**Results for crystals of space group R3m: density, formation energy and mean nearest-neighbour distance**

The table lists the density, formation energy and mean nearest-neighbour distance of 15 crystals of space group R3m, calculated with PBEsol in GPAW.

| crystal | density (g/cm³) | formation energy (eV/atom) | mean nearest-neighbour distance (Å) |
|---|---|---|---|
| Sr3TiMoO8 | 4.627 | -2.815 | 1.93 |
| InAgAsCl | 5.074 | -0.294 | 2.54 |
| Ti2TaNbCo8 | 9.672 | -0.289 | 2.44 |
| LaCeB6C6 | 5.127 | -0.094 | 1.67 |
| KNbS3 | 3.316 | -1.020 | 2.50 |
| Nb2Cd3Sb3P | 6.535 | 0.180 | 2.52 |
| ScAgS2 | 4.495 | -1.266 | 2.48 |
| AlCuNCl | 3.728 | -0.050 | 2.01 |
| LiGaTe2 | 4.731 | -0.486 | 2.59 |
| Zn3CdTe3Se | 5.753 | -0.435 | 2.56 |
| SrAg4BiP | 8.399 | -0.230 | 2.77 |
| Li4Au2SnPb | 8.912 | -0.501 | 2.78 |
| ZrSiGe2 | 4.507 | 0.277 | 2.46 |
| Li2CdGe2Sn | 5.197 | -0.201 | 2.65 |
| Li4InAu2Sn | 8.125 | -0.534 | 2.78 |

With 0.277 eV/atom, ZrSiGe2 has the highest formation energy of all, while the formation energy of Sr3TiMoO8, -2.815 eV/atom, is the lowest in the table. In this table, the mean nearest-neighbour distance and the formation energy are not related in any clear way. Although the mean nearest-neighbour distance of ScAgS2 (2.48 Å) is close to that of ZrSiGe2 (2.46 Å), their formation energies differ clearly, at -1.266 eV/atom and 0.277 eV/atom.